The values of minimum optical phonon frequency and electronic permittivity shown here for 6 crystals that contain zinc were obtained from calculations with r2SCAN+D3(BJ)-ATM, run in the unnamed plane-wave code. The mean atomic mass in the table comes from the formula of each crystal rather than from the calculations.

```
crystal	structure	min. optical phonon at Γ (cm⁻¹)	mean atomic mass (u)	electronic relative permittivity
MgZn3Se4	P3m1	39.8	67.04	5.774
MgZn3S4	P3m1	51.9	43.59	4.969
HfZn2SiO6	R3	72.6	43.33	4.140
MgZn3O4	P3m1	73.8	35.56	3.830
Zn2SiSnO6	R3	113.1	37.35	4.022
ZnGa2O4	spinel	133.9	38.40	3.835
```

Crystals with a higher mean atomic mass tend to have a higher electronic permittivity as well, though not in every case. A departure from this pattern is seen for ZnGa2O4 and Zn2SiSnO6. Their mean atomic masses are 38.40 u and 37.35 u, so ZnGa2O4 has the higher mean atomic mass, but the electronic permittivities are 3.835 and 4.022, so the electronic permittivity of ZnGa2O4 is lower. The mean electronic permittivity is 4.858 for the 3 crystals that contain magnesium and 3.999 for all other entries.